Computed outward shift of the neighbours, maximum shift of a host atom and defect formation energy for point defects in crystals that contain phosphorus

Below are the calculated outward shift of the neighbours, maximum shift of a host atom and defect formation energy of 14 point defects in crystals that contain phosphorus. All values come from PET-OMat-S calculations in UPET.

```
crystal     crystal structure                                               defect  mean outward shift of neighbours (Å)  max. shift of a host atom (Å)  defect formation energy (eV)
Mg3PN                    Pnma                    P-on-N antisite, cell of 40 atoms                                  0.22                            0.3                          2.61
Al3AsP2                  P3m1     Al-on-P antisite (site 1 of 2), cell of 24 atoms                                  0.18                            0.2                          3.83
RuMoP                   P-62m                  Ru-on-Mo antisite, cell of 27 atoms                                  0.00                            0.0                          0.25
BP                zinc blende                          P vacancy, cell of 53 atoms                                  0.10                            0.1                          5.60
TiZn3AgP4               P-43m                         Ti vacancy, cell of 35 atoms                                 -0.16                            0.2                          4.62
Ga4InSbP4                 R3m           Ga vacancy (site 3 of 4), cell of 29 atoms                                 -0.04                            0.2                          3.87
Al2SbP                    R3m                  Al-on-Sb antisite, cell of 28 atoms                                 -0.08                            0.2                          1.98
TaWMoP3                  P3m1  P vacancy (next to 3 Mo and 3 Ta), cell of 23 atoms                                  0.01                            0.1                          3.43
Al5AsP4                  Imm2            P vacancy (site 1 of 2), cell of 29 atoms                                 -0.10                            0.2                          3.91
SrCd2SbP                 P3m1                         Sr vacancy, cell of 29 atoms                                 -0.03                            0.2                          3.37
AlB3As2P2                 R3m    Al-on-As antisite (4-fold site), cell of 32 atoms                                  0.07                            0.1                          1.84
In3AsP2                  Imm2                   As-on-P antisite, cell of 30 atoms                                  0.07                            0.1                          0.02
Al2In4AsP5                 Pm           Al vacancy (next to 4 P), cell of 23 atoms                                  0.39                            1.0                          3.42
AlGaSbP                  Pmm2                         Sb vacancy, cell of 31 atoms                                 -0.42                            0.7                          1.89
```

In this set, the Sb vacancy in AlGaSbP has the smallest outward shift of the neighbours, -0.42 Å, and the Al vacancy in Al2In4AsP5 the largest, 0.39 Å. Within this set, knowing the outward shift of the neighbours of a crystal says little about its defect formation energy. The defects carry no charge, and the pure elements serve as the reservoir for exchanged atoms in the energies.